Crystals that contain strontium and their calculated effective electron mass and volume per atom

Below are the effective electron mass and volume per atom of 10 crystals that contain strontium. All values were calculated at the PBEsol level with the unnamed plane-wave code.

```
crystal         structure  electron mass (mₑ)  volume per atom (Å³)
BaSrTi2O6          P4/mmm                0.56                12.146
BaSr4Ta2Nb2O15       P3m1                0.77                13.370
BaSrZrSnO6         P4_2/m                0.49                13.901
SrZn2O3              Cmmm                0.32                13.745
RbSr2AsBr2          P-6m2                0.21                34.245
Sr2LaNbO6            Pmm2                0.55                17.111
SrTiAl2O6           I-42m                1.33                 9.833
Sr2LaTaO6            Pmm2                0.51                17.068
SrCa2Ga3Ge3H3          R3                0.26                17.501
BaSrZrSnO6         I4/mmm                0.32                14.025
```

There is a general tendency for the effective electron mass to be smaller in crystals whose volume per atom is larger, with some departures. An exception is Sr2LaNbO6: its volume per atom (17.111 Å³) is larger than that of SrZn2O3 (13.745 Å³), yet its effective electron mass (0.55 mₑ) is larger than that of SrZn2O3 (0.32 mₑ). At the upper end of the volume per atom values is RbSr2AsBr2 with 34.245 Å³. At the lower end is SrTiAl2O6 with 9.833 Å³.